Below are Fermi velocity and density of states near the Fermi level for 7 crystals that contain carbon. The values come from PW91 calculations run in SIESTA. Before these calculations, all structures had been relaxed with r2SCAN. Mean atomic mass is a property of the formula, not a result of these runs.

| crystal | mean atomic mass (u) | mean Fermi velocity (×10⁵ m/s) | DOS within 0.2 eV of the Fermi level (states/eV per atom) |
|---|---|---|---|
| TiMoCN (R3m) | 42 | 5.2 | 0.39 |
| ZrC (rock salt) | 52 | 5.6 | 0.15 |
| ZrMoCN (R3m) | 53 | 4.8 | 0.39 |
| TiWSiC (R3m) | 68 | 3.8 | 0.72 |
| HfMoCN (R3m) | 75 | 5.1 | 0.39 |
| NbWSiC (R3m) | 79 | 3.8 | 0.79 |
| TaWSiC (R3m) | 101 | 4.1 | 0.73 |

Crystals with a higher density of states near the Fermi level mostly have a lower Fermi velocity. TaWSiC and TiWSiC go against this. TaWSiC has the higher density of states near the Fermi level (0.73 states/eV per atom against 0.72 states/eV per atom), yet its Fermi velocity is higher: 4.1 ×10⁵ m/s against 3.8 ×10⁵ m/s. Of the crystals listed, 3 contain silicon. For them the density of states near the Fermi level averages 0.75 states/eV per atom. The remaining crystals average 0.33 states/eV per atom. NbWSiC has the highest density of states near the Fermi level in the table, 0.79 states/eV per atom. ZrC has the lowest, 0.15 states/eV per atom.